**Tabulated density of states near the Fermi level, formation energy and volume per atom of crystals of space group R3m that contain nitrogen**

For 7 crystals of space group R3m that contain nitrogen, the density of states near the Fermi level, formation energy and volume per atom were calculated with r2SCAN in VASP 6.6.1. The results are given in the following table. The values of mean atomic mass were taken from the formulas and are not outputs of the calculations. Calculations of this kind do not establish whether all of these crystals can be made, and some of them exist only on paper.

```
crystal   DOS within 0.2 eV of the Fermi level (states/eV per atom)  formation energy (eV/atom)  mean atomic mass (u)  volume per atom (Å³)
Ti3VC2N2                                                        0.4                       -1.37                  30.8                  9.57
Cu2HN                                                           0.1                        0.53                  35.5                  9.60
NbVSiN                                                          0.9                       -0.70                  46.5                 12.54
Zr3VC2N2                                                        0.3                       -1.33                  47.1                 11.65
Hf3VC2N2                                                        0.3                       -1.40                  79.8                 11.24
In4SbP2N                                                        0.1                       -0.07                  82.1                 25.11
Zr2Hf2N3                                                        0.6                       -1.71                  83.1                 13.50
```

As a rule, though not without exceptions, the crystals with the larger volume per atom are also those with the higher mean atomic mass. The tendency is not followed by NbVSiN and Hf3VC2N2. Here NbVSiN has the larger volume per atom, 12.54 Å³ compared with 11.24 Å³, while its mean atomic mass of 46.5 u is lower than the value of 79.8 u for Hf3VC2N2. The largest volume per atom in the table belongs to In4SbP2N (25.11 Å³). The smallest belongs to Ti3VC2N2 (9.57 Å³).